For 12 elemental crystals, the table gives the density and volume per atom. These are calculated values, obtained with PBE in the unnamed plane-wave code.

```
crystal	density (g/cm³)	volume per atom (Å³)
Br (P-62m)	3.02	44.0
Se (P2/m)	4.45	29.5
Zr (Pm-3m)	5.72	26.5
Ru (diamond)	8.27	20.3
Ta (P3_121)	16.45	18.3
Si (C2/c)	2.94	15.9
Zn (P2_13)	7.16	15.2
Si (P-1)	3.09	15.1
Tc (bcc)	11.02	14.6
Fe (Cmcm)	7.78	11.9
O (P6_3/mmc)	2.38	11.1
C (Fm-3m)	2.66	7.5
```

Knowing the volume per atom of a crystal here tells you little about its density. To get the density, divide the mean atomic mass by the volume per atom. If the mass is in u and the volume in Å³, the factor 1.6605 converts the result to g/cm³. In this table, Br has the largest volume per atom, at 44.0 Å³, and C the smallest, at 7.5 Å³. With PBE, expect volumes slightly above the measured values and therefore densities slightly below them.